**Crystals of three elements, calculated effective hole mass, volume per atom and density**

For 6 crystals of three elements, effective hole mass, volume per atom and density were calculated with AM05 using VASP. The results are tabulated below.

| crystal | structure | hole mass (mₑ) | volume per atom (Å³) | density (g/cm³) |
|---|---|---|---|---|
| BaMoS4 | I4_1/a | 1.2 | 27.910 | 3.585 |
| GeC3O8 | C2 | 2.1 | 8.983 | 3.645 |
| TiSiO4 | Cmmm | 1.8 | 9.126 | 4.244 |
| RbPbI3 | cubic perovskite | 0.1 | 50.524 | 4.426 |
| HfSnO4 | Pmma | 3.8 | 20.288 | 4.927 |
| BaTiO3 | R3m | 1.5 | 13.001 | 5.957 |

Crystals with a larger effective hole mass mostly have a smaller volume per atom. Against this tendency, HfSnO4 has a larger effective hole mass than TiSiO4 (3.8 mₑ against 1.8 mₑ) and still a larger volume per atom (20.288 Å³ against 9.126 Å³). The volume per atom ranges from 8.983 Å³ for GeC3O8 to 50.524 Å³ for RbPbI3.